### Table of films with (110) faces that contain cobalt with surface energy and mean nearest-neighbour distance

The table lists 9 films with (110) faces that contain cobalt. For each crystal it gives the surface energy and mean nearest-neighbour distance. All values were calculated with MACE-MPA-0 in MACE 0.3.16.

<table>
<tr><th>crystal</th><th>crystal structure</th><th>film</th><th>surface energy (J/m²)</th><th>mean nearest-neighbour distance (Å)</th></tr>
<tr><td>FeCoB(110)</td><td>Fmmm</td><td>7.1 Å</td><td>2.7</td><td>2.04</td></tr>
<tr><td>AlFe2Co(110)</td><td>P4/mmm</td><td>3.8 Å</td><td>1.9</td><td>2.37</td></tr>
<tr><td>MnCo2Si(110)</td><td>Heusler</td><td>7.9 Å</td><td>2.0</td><td>2.38</td></tr>
<tr><td>CrCo(110)</td><td>P4/mmm</td><td>6.9 Å</td><td>2.8</td><td>2.40</td></tr>
<tr><td>FeCo2Ge(110)</td><td>Heusler</td><td>8.0 Å</td><td>1.7</td><td>2.45</td></tr>
<tr><td>FeCoNi2(110)</td><td>Pmmm</td><td>6.0 Å</td><td>2.1</td><td>2.45</td></tr>
<tr><td>ZnCo2Ge(110)</td><td>Heusler</td><td>4.0 Å</td><td>1.3</td><td>2.47</td></tr>
<tr><td>Al2CoAg(110)</td><td>P4/mmm</td><td>8.1 Å</td><td>1.3</td><td>2.51</td></tr>
<tr><td>AlCoAgPt(110)</td><td>F-43m</td><td>6.4 Å</td><td>1.2</td><td>2.56</td></tr>
</table>

Crystals with a higher surface energy mostly have a smaller mean nearest-neighbour distance. This is a tendency, not a strict rule. CrCo(110) and AlFe2Co(110) go against this tendency. CrCo(110) has the higher surface energy, 2.8 J/m² against 1.9 J/m². Yet its mean nearest-neighbour distance is larger, 2.40 Å against 2.37 Å. The largest mean nearest-neighbour distance belongs to AlCoAgPt(110), with 2.56 Å. The smallest belongs to FeCoB(110), with 2.04 Å.